**A table of shear modulus, mean nearest-neighbour distance and bulk modulus for crystals of space group C2/m**

For 19 crystals of space group C2/m, the shear modulus, mean nearest-neighbour distance and bulk modulus were calculated with PET-OMat-S+D3(BJ), using UPET 0.3.1. The results are gathered in the table below.

| crystal | shear modulus (GPa) | mean nearest-neighbour distance (Å) | bulk modulus (GPa) |
|---|---|---|---|
| Na4AlGaNi2F14 | 37.45 | 1.97 | 67.8 |
| ScAlInN3 | 128.72 | 2.15 | 208.1 |
| Sc9Al2InN12 | 148.30 | 2.17 | 206.3 |
| YSc4N5 | 148.54 | 2.22 | 191.9 |
| K2MgSnF6 | 19.92 | 2.27 | 46.9 |
| Y3Sc4N7 | 137.54 | 2.28 | 178.9 |
| Y2Sc2InN5 | 114.01 | 2.29 | 172.8 |
| ZrSnN2Cl2 | 16.17 | 2.31 | 48.5 |
| Y6ScGaN8 | 102.90 | 2.34 | 165.9 |
| MgZnCl4 | 14.07 | 2.48 | 24.4 |
| HfTiSn2S8 | 27.80 | 2.49 | 46.0 |
| ZrHf2S6 | 28.67 | 2.54 | 42.1 |
| ZrHfS4 | 28.22 | 2.54 | 41.9 |
| HfSn2Se6 | 18.47 | 2.70 | 36.5 |
| Sc6Te7Se2 | 21.49 | 2.74 | 32.4 |
| Sb4Te3Se3 | 20.45 | 2.89 | 38.8 |
| Bi4AsTe4Br | 17.71 | 3.04 | 41.0 |
| BiSbTe3 | 16.52 | 3.05 | 35.8 |
| In2IBr | 7.97 | 3.14 | 18.0 |

The mean nearest-neighbour distance and the bulk modulus tend to move in opposite directions: where the mean nearest-neighbour distance is larger, the bulk modulus is mostly lower. An exception is Bi4AsTe4Br. Its mean nearest-neighbour distance (3.04 Å) is larger than that of MgZnCl4 (2.48 Å), while its bulk modulus (41.0 GPa) is higher than that of MgZnCl4 (24.4 GPa). Of all the crystals listed, In2IBr has the largest mean nearest-neighbour distance, at 3.14 Å. The smallest mean nearest-neighbour distance belongs to Na4AlGaNi2F14, at 1.97 Å. Although ZrSnN2Cl2 and Y6ScGaN8 differ little in mean nearest-neighbour distance (2.31 Å against 2.34 Å), their bulk moduli are clearly apart: 48.5 GPa against 165.9 GPa.